Table of change in volume per atom and distance to the site's neighbours for point defects in crystals that contain tungsten

Each of the 14 point defects in crystals that contain tungsten in the table has its change in volume per atom and distance to the site's neighbours listed, as calculated with r2SCAN in the unnamed plane-wave code.

```
crystal,crystal structure,defect,change in volume (%),mean distance to neighbours (Å)
Ta2WMoP4,Amm2,"O-doped, cell of 24 atoms",-1.7,2.46
WMo2C3,P-6m2,"Cr-doped, cell of 24 atoms",-1.6,2.15
Nb4WMo3,P4/mmm,"Mn-doped, cell of 32 atoms",-0.8,2.75
Hf2WMoO10,Cm,"Nb-doped, cell of 28 atoms",-0.5,2.01
Zr3TiWC5,R3m,16.7% Hf,-0.4,2.30
ZrHfTi2W8,P3m1,16.7% Nb,0.1,3.14
W3Mo2N5,Cm,16.7% Ta,0.6,2.18
TiWSi3C5,P3m1,"B-doped, cell of 40 atoms",0.8,2.02
WO3,P6/mmm,16.7% Ag,1.0,1.99
HfNbW2C3,R3m,"Zr-doped, cell of 28 atoms",1.1,2.27
TiAl4W,Amm2,25% Hf,1.5,2.86
Ta2W3Si8Ge2,Fmm2,25% Bi,2.6,2.75
W4MoN5,Amm2,25% Zr,3.4,2.28
W3MoSi4Ge4,I4mm,25% In,5.5,2.78
```

- The change in volume per atom ranges from −1.7 % for O-doped Ta2WMoP4 up to 5.5 % for W3MoSi4Ge4 with 25% In.
- Knowing the distance to the site's neighbours of a crystal in this table tells little about its change in volume per atom.
- The 3 crystals that contain silicon have a mean change in volume per atom of 3.0 %. The others average 0.2 %.